Crystals of space group R-3c that contain sulfur: calculated density, band gap and lattice parameter c

The table below collects the density, band gap and lattice parameter c of 6 crystals of space group R-3c that contain sulfur, all of which were calculated at the r2SCAN level with the unnamed code.

```json
[
  {"crystal": "TeS3", "density (g/cm³)": 4.3, "band gap (eV)": 0.00, "c (Å)": 13.3205},
  {"crystal": "Al2S3", "density (g/cm³)": 2.9, "band gap (eV)": 2.89, "c (Å)": 16.3724},
  {"crystal": "Ga2S3", "density (g/cm³)": 4.3, "band gap (eV)": 1.06, "c (Å)": 16.6691},
  {"crystal": "Zr3S", "density (g/cm³)": 5.8, "band gap (eV)": 0.00, "c (Å)": 17.2610},
  {"crystal": "In2S3", "density (g/cm³)": 4.9, "band gap (eV)": 1.01, "c (Å)": 17.7309},
  {"crystal": "Lu2S3", "density (g/cm³)": 6.3, "band gap (eV)": 2.85, "c (Å)": 18.1932}
]
```

Taken together, the entries show the density growing with the lattice parameter c in most cases, so that a larger lattice parameter c mostly goes with a higher density. One departure from the trend concerns Al2S3 and TeS3. Although the lattice parameter c of Al2S3 is larger, at 16.3724 Å compared with 13.3205 Å, its density is lower, 2.9 g/cm³ against 4.3 g/cm³. Descending a group in the series Al2S3 2.9 g/cm³, Ga2S3 4.3 g/cm³, In2S3 4.9 g/cm³, with all other elements fixed, one finds the density increasing steadily. The density spans the range from 2.9 g/cm³ for Al2S3 to 6.3 g/cm³ for Lu2S3.